Calculated formation energies of crystals that contain indium

For 6 crystals that contain indium, we calculated the formation energies with LDA in Quantum ESPRESSO, and the results are collected in the table below. Mean atomic masses were taken from the formulas and are not results of the calculations.

```
crystal       structure  mean atomic mass (u)  formation energy (eV/atom)
AlIn6Sb7          I-4m2                   112                       −0.08
GaInSb2             R3m                   107                       −0.08
AlIn3        Cu3Au type                    93                        0.11
In2Ni8Se         P4/mmm                    71                       −0.13
Al4GaIn3As8        Amm2                    70                       −0.34
Sc5InN6           P-3m1                    35                       −1.95
```

Among the crystals listed, the highest formation energy is found for AlIn3, at 0.11 eV/atom, while Sc5InN6 has the lowest, at −1.95 eV/atom. Across the table, formation energy and mean atomic mass broadly rise together. For AlIn3 and AlIn6Sb7, the trend does not hold: the formation energy is 0.11 eV/atom for AlIn3 and −0.08 eV/atom for AlIn6Sb7, whereas the mean atomic mass is 93 u and 112 u, respectively, so the mean atomic mass of AlIn3 is lower.